**Computed mean nearest-neighbour distance and band gap for crystals that contain gallium**

For each of 8 crystals that contain gallium, the table gives the mean nearest-neighbour distance and band gap, computed with PBE using the VASP code.

| crystal | structure | mean nearest-neighbour distance (Å) | band gap (eV) |
|---|---|---|---|
| TaGa6W | C2/m | 2.70 | 0.000 |
| AlGa2In2N5 | Imm2 | 2.02 | 0.601 |
| LaLuGa2O6 | P4/mmm | 2.09 | 3.151 |
| GaNi6SnP | P-6 | 2.33 | 0.000 |
| GaCd2Ni3 | P4/mmm | 2.60 | 0.000 |
| Al2Ga3Sb2As2P | Cm | 2.49 | 0.331 |
| Nb3Ga3N8 | Pm | 1.94 | 1.597 |
| AlGa3Sb2N2 | Pmm2 | 2.18 | 0.000 |

On the whole, crystals with a larger mean nearest-neighbour distance have a smaller band gap, though the rule is not strict. One pair that breaks the pattern is Al2Ga3Sb2As2P and AlGa3Sb2N2. Although Al2Ga3Sb2As2P has a larger mean nearest-neighbour distance (2.49 Å, compared with 2.18 Å for AlGa3Sb2N2), its band gap is larger (0.331 eV, compared with 0.000 eV).

Calculations of this type do not settle whether every crystal listed here can be made, and some of them are purely hypothetical.